Listed here are 10 point defects in crystals that contain oxygen with their maximum atomic spin moment, gap between filled and empty levels, defect formation energy and outward shift of the neighbours, calculated with r2SCAN+D3(BJ)-ATM in the unnamed code.

| crystal | crystal structure | defect | max. spin moment of an atom (μB) | gap between filled and empty levels (eV) | defect formation energy (eV) | mean outward shift of neighbours (Å) |
|---|---|---|---|---|---|---|
| Zn3TeO6 | R3 | Zn vacancy (site 1 of 3), cell of 39 atoms | 0.2 | 0.083 | 6.27 | 0.12 |
| ZrHf2TiO8 | P-42m | Hf vacancy, cell of 47 atoms | 0.5 | 0.045 | 17.82 | 0.22 |
| Al2Ga2SnO8 | C2/m | Ga vacancy, cell of 38 atoms | 0.8 | 0.096 | 10.61 | 0.16 |
| GeSnO4 | Cmmm | Ge vacancy, cell of 23 atoms | 0.5 | 0.000 | 12.51 | 0.15 |
| Sc2AlInO6 | R3 | In vacancy, cell of 39 atoms | 0.6 | 0.803 | 8.34 | 0.15 |
| Sr3GeO5 | P-43m | Sr vacancy, cell of 35 atoms | 0.9 | 0.265 | 8.02 | 0.24 |
| LiRuBi2O6 | P2_1/c | O vacancy (4-fold site), cell of 39 atoms | 1.6 | 0.000 | 3.20 | 0.07 |
| Zn2CdO3 | P6_3mc | Zn vacancy (site 1 of 2), cell of 47 atoms | 0.4 | 0.042 | 5.99 | 0.17 |
| GeO2 | P3_221 | Ge vacancy, cell of 26 atoms | 0.8 | 1.298 | 6.80 | -0.06 |
| SiGeSn2O8 | P2 | Sn vacancy (site 1 of 2), cell of 47 atoms | 0.7 | 0.000 | 12.09 | 0.02 |

The outward shift of the neighbours shows no clear trend with the defect formation energy. Of all entries, the Sr vacancy in Sr3GeO5 has the largest outward shift of the neighbours (0.24 Å). The Ge vacancy in GeO2 has the smallest (-0.06 Å). Each defect is neutral, and its energy is for atoms exchanged with the pure elements.